Let's look at 10 crystals of space group R-3c. We use the unnamed code with PBE to calculate their volume per atom and density, and the table sums them up. The mean atomic mass in the table doesn't come from the calculations. We get it straight from the formula.

| crystal | volume per atom (Å³) | mean atomic mass (u) | density (g/cm³) |
|---|---|---|---|
| Ga3N2 | 16.43 | 47 | 4.79 |
| Be3I2 | 27.41 | 56 | 3.40 |
| Sr3Si2 | 38.77 | 64 | 2.73 |
| CaPtS3 | 19.59 | 66 | 5.62 |
| Cd3F2 | 19.90 | 75 | 6.26 |
| Nb3Br2 | 19.28 | 88 | 7.55 |
| Cd3F | 20.89 | 89 | 7.08 |
| Rh | 14.54 | 103 | 11.75 |
| Ta3F2 | 15.35 | 116 | 12.57 |
| Sn2Sb3 | 34.98 | 121 | 5.72 |

Sr3Si2 has the largest volume per atom in the table, 38.77 Å³, and Rh has the smallest, 14.54 Å³. If we compare any two crystals, the one with the higher density most often has the smaller volume per atom.

Compare Cd3F with Ga3N2. With 7.08 g/cm³ against 4.79 g/cm³, Cd3F has the higher density, yet its volume per atom of 20.89 Å³ comes out larger than the 16.43 Å³ we find for Ga3N2. Heavier atoms explain it. Cd3F averages 89 u per atom and Ga3N2 averages 47 u. With density equal to mean atomic mass over volume per atom, that is enough to make Cd3F denser, even though its atoms have more room. CaPtS3 and Sn2Sb3 have almost the same density, 5.62 g/cm³ and 5.72 g/cm³, but their volume per atom differs clearly: 19.59 Å³ against 34.98 Å³.